Volume per atom and density of states near the Fermi level in a set of crystals that contain yttrium

For 6 crystals that contain yttrium, I calculated volume per atom and density of states near the Fermi level with r2SCAN+SOC in the unnamed code, and the table collects them. Mean atomic mass in the table comes from the formula, not from the calculations.

| crystal | volume per atom (Å³) | DOS within 0.2 eV of the Fermi level (states/eV per atom) | mean atomic mass (u) |
|---|---|---|---|
| YGa2 (P6/mmm) | 20.820 | 0.36 | 76.1 |
| YAl2 (cubic Laves) | 20.184 | 0.58 | 47.6 |
| Y2Al5In (I4/mmm) | 20.007 | 0.32 | 53.4 |
| YRh2 (cubic Laves) | 17.573 | 0.54 | 98.2 |
| YC2 (I4/mmm) | 13.926 | 0.25 | 37.6 |
| YTaN2 (P6_3/mmc) | 12.047 | 0.03 | 74.5 |

Crystals with a higher density of states near the Fermi level mostly have a larger volume per atom as well, though not in every case. Not every crystal follows the trend. For YAl2 the density of states near the Fermi level is 0.58 states/eV per atom, higher than the 0.36 states/eV per atom of YGa2, and still its volume per atom (20.184 Å³) is smaller than that of YGa2 (20.820 Å³).